## A table of crystals of space group Pmma with their band gap, lattice parameter b and volume per atom

The table lists 7 crystals of space group Pmma with their band gap, lattice parameter b and volume per atom, calculated with r2SCAN in the unnamed plane-wave code. Only the mean atomic mass is taken from the formula. The other values are calculated.

| crystal | band gap (eV) | mean atomic mass (u) | b (Å) | volume per atom (Å³) |
|---|---|---|---|---|
| ZrTiO4 | 2.2 | 33.8 | 3.1247 | 11.7 |
| Zr2TiSnO8 | 2.4 | 39.8 | 3.1748 | 12.1 |
| ZrSnO4 | 2.5 | 45.7 | 3.2294 | 12.5 |
| Ni2PtRu3 | 0.0 | 102.6 | 3.7651 | 12.9 |
| CuAu | 0.0 | 130.3 | 2.8834 | 14.5 |
| ZnAu | 0.0 | 131.2 | 3.0644 | 15.6 |
| AgAu | 0.0 | 152.4 | 2.8511 | 17.4 |

The largest volume per atom belongs to AgAu, at 17.4 Å³. The smallest belongs to ZrTiO4, at 11.7 Å³. Ranking the crystals by volume per atom gives the same ranking as by mean atomic mass, with no exception.